Below are the formation energy and lattice parameter c of 11 crystals of space group I4mm. The calculations used AM05 as implemented in VASP.

```json
[
  {"crystal": "InCuSn", "formation energy (eV/atom)": 0.0826, "c (Å)": 12.1835},
  {"crystal": "GaCuSn", "formation energy (eV/atom)": 0.0701, "c (Å)": 11.5609},
  {"crystal": "AlCuSn", "formation energy (eV/atom)": 0.0695, "c (Å)": 11.6280},
  {"crystal": "CdIrSi3", "formation energy (eV/atom)": -0.1893, "c (Å)": 10.8540},
  {"crystal": "MgGa3Pt", "formation energy (eV/atom)": -0.4054, "c (Å)": 12.0731},
  {"crystal": "BaGa3Pt", "formation energy (eV/atom)": -0.6387, "c (Å)": 10.6027},
  {"crystal": "SrGa3Pt", "formation energy (eV/atom)": -0.6584, "c (Å)": 10.5805},
  {"crystal": "CaIrSi3", "formation energy (eV/atom)": -0.6769, "c (Å)": 9.8481},
  {"crystal": "ScIrSi3", "formation energy (eV/atom)": -0.6961, "c (Å)": 9.7664},
  {"crystal": "LaGa3Pt", "formation energy (eV/atom)": -0.8457, "c (Å)": 10.4522},
  {"crystal": "LaIrSi3", "formation energy (eV/atom)": -0.9308, "c (Å)": 9.8041}
]
```

Of all entries, InCuSn has the largest lattice parameter c (12.1835 Å) and ScIrSi3 the smallest lattice parameter c (9.7664 Å). The lattice parameter c and the formation energy tend to rise together: a larger lattice parameter c usually comes with a higher formation energy. The tendency does not hold for MgGa3Pt and GaCuSn. Although MgGa3Pt has a larger lattice parameter c (12.0731 Å against 11.5609 Å), its formation energy of -0.4054 eV/atom is lower than the 0.0701 eV/atom of GaCuSn.